**Calculated maximum atomic spin moment and gap between filled and empty levels of point defects in crystals that contain sulfur**

GPAW was used with PBE to calculate the maximum atomic spin moment and gap between filled and empty levels of the 15 point defects in crystals that contain sulfur tabulated below. Geometry relaxation was done separately with PBEsol, and the resulting structures were used as they stood.

```
crystal,crystal structure,defect,max. spin moment of an atom (μB),gap between filled and empty levels (eV)
KCrAs2S7,C2,"Br-doped, cell of 33 atoms",2.481,0.00
CrCuS2,R3m,"Zn-doped, cell of 28 atoms",2.616,0.00
CsLaS2,R-3m,"La vacancy, +2% biaxial strain in the (0001) plane, cell of 27 atoms",0.188,0.00
Mn2SiS4,Pnma,"Au-doped, cell of 28 atoms",4.204,0.00
WMoS4,–,"25% In, sheet",0.195,0.02
LiHS,Pmc2_1,25% Mn,3.567,0.06
MoS2,–,"4.17% P, sheet",0.131,0.07
GeSeS,Cc,12.5% Sb,0.257,0.08
Zr3HfS8,P1,"F interstitial, cell of 25 atoms",0.156,0.16
BaFe2S4,P6_322,"Ni-doped, cell of 28 atoms",2.693,0.25
MnS,R-3m,"S vacancy, cell of 27 atoms",3.974,0.44
BaB2S4,Cc,"B-on-S antisite (site 1 of 4), cell of 28 atoms",0.105,0.45
Na2PS3,C2/m,"P interstitial, cell of 37 atoms",0.247,0.47
K3Na3B2S6,P-1,"Sb-doped, cell of 28 atoms",0.272,0.54
SrB4S7,Pmn2_1,7.14% As,0.288,0.61
```

There is no discernible trend connecting gap between filled and empty levels with maximum atomic spin moment in this set. The 3 crystals that contain boron have a mean maximum atomic spin moment of 0.222 μB. For the remaining entries the mean is 1.726 μB.